# Calculated elastic constant C12, elastic constant C11 and density of crystals that contain niobium

This section collects elastic constant C12, elastic constant C11 and density for 17 crystals that contain niobium. The values are results of SevenNet-l3i5 calculations carried out with SevenNet.

```
crystal	structure	C12 (GPa)	C11 (GPa)	density (g/cm³)
TiNbN2	P-6m2	231	537.3	6.73
HfTa3NbC5	I4mm	254	500.3	12.57
HfNbC2	P-6m2	202	452.0	10.26
HfNbN2	P-6m2	169	439.2	10.90
Zr2NbCN2	I4mm	213	411.1	7.19
Nb3V3As2	R32	158	317.8	7.82
KNb2BiO6	P4/mmm	101	277.3	6.48
NbAlRu2	P4/mmm	233	273.9	9.05
TaNbSiC	R3m	100	265.0	9.25
TiNbCo4	F-43m	164	263.1	8.33
TaNbAg2O6	R-3	114	254.9	7.74
Sr3MgNb2O9	P-3m1	90	226.2	5.11
HfTaNbSi3	I4mm	207	219.8	8.33
NbSnPb2O6	P4/mmm	115	211.6	8.54
Nb5P6	P6_3/mcm	90	178.9	5.91
Li2NbBiO6	P4/m	105	174.7	5.42
Li2NbSbS6	R-3	19	53.9	3.47
```

When the crystals are compared pairwise, the one with the higher elastic constant C12 mostly has the higher elastic constant C11 too. Not every pair follows the rule. For HfTaNbSi3 the elastic constant C12 is 207 GPa and for KNb2BiO6 it is 101 GPa, yet the elastic constant C11 of HfTaNbSi3 (219.8 GPa) is lower than that of KNb2BiO6 (277.3 GPa). Averaged over the 3 crystals that contain nitrogen, the elastic constant C11 is 462.5 GPa. For the remaining crystals the average is 262.1 GPa. Among these crystals, TiNbN2 has the highest elastic constant C11 (537.3 GPa), while Li2NbSbS6 has the lowest (53.9 GPa).